The following table holds calculated density, density of states near the Fermi level and mean nearest-neighbour distance for 9 crystals that contain molybdenum. The calculations used PBE+rVV10L and were run in VASP 6.6.1. The mean atomic mass requires no calculation of the crystal. It follows from the formula alone.

```
crystal	density (g/cm³)	DOS within 0.2 eV of the Fermi level (states/eV per atom)	mean nearest-neighbour distance (Å)	mean atomic mass (u)
MoC (WC type)	8.7	0.211	2.1931	54
TaMoN2 (Pmm2)	12.1	0.396	2.1999	76
Zr2MoN3 (P-3m1)	7.8	0.516	2.2353	53
TaVMoP3 (P-6)	8.0	0.490	2.4344	70
ZrMoP2 (Imm2)	6.3	0.282	2.5097	62
VMoSi (half-Heusler)	5.8	0.745	2.5387	58
NiPtMo6 (P4/mmm)	11.5	0.847	2.7292	104
HfMoSe4 (P4/mmm)	7.5	0.482	2.7510	98
ZrMo2 (cubic Laves)	8.6	0.556	2.8381	94
```

With 2.8381 Å, ZrMo2 has the largest mean nearest-neighbour distance of all, while the mean nearest-neighbour distance of MoC, 2.1931 Å, is the smallest in the table. In most cases, where the mean atomic mass is higher, the mean nearest-neighbour distance is larger too. TaMoN2 and VMoSi depart from this pattern. The mean atomic mass is higher for TaMoN2 (76 u) than for VMoSi (58 u), yet the mean nearest-neighbour distance of TaMoN2, at 2.1999 Å, is smaller than the 2.5387 Å found for VMoSi.